This table contains 6 films with (101) faces and their mean nearest-neighbour distance, density of states near the Fermi level, surface energy and work function, each calculated with PBE in SIESTA.

| crystal | crystal structure | film | mean nearest-neighbour distance (Å) | DOS within 0.2 eV of the Fermi level (states/eV per atom) | surface energy (J/m²) | work function (eV) |
|---|---|---|---|---|---|---|
| BaNi2P2(101) | I4/mmm | 7.5 Å | 2.4277 | 0.83 | 0.91 | 3.80 |
| SrNi2As2(101) | I4/mmm | 7.7 Å | 2.4899 | 0.70 | 0.83 | 4.26 |
| SrNi2Ge2(101) | I4/mmm | 11.5 Å | 2.4916 | 0.71 | 1.14 | 4.17 |
| La2BiO2(101) | I4/mmm | 11.6 Å | 2.5476 | 0.12 | 0.79 | 1.40 |
| TiCu(101) | P4/nmm | 16.6 Å | 2.5863 | 0.80 | 2.39 | 3.84 |
| AuPt(101) | P4/mmm | 3.7 Å | 2.7420 | 1.45 | 1.58 | 5.05 |

In most cases, a higher density of states near the Fermi level goes with a higher surface energy. BaNi2P2(101) and SrNi2Ge2(101) run against this tendency: BaNi2P2(101) has the higher density of states near the Fermi level (0.83 states/eV per atom against 0.71 states/eV per atom), yet its surface energy is lower (0.91 J/m² against 1.14 J/m²). TiCu(101) shows the highest surface energy, 2.39 J/m², while La2BiO2(101) shows the lowest surface energy, 0.79 J/m². Crystals that contain nickel, 3 in number, average a surface energy of 0.96 J/m². The rest average 1.59 J/m².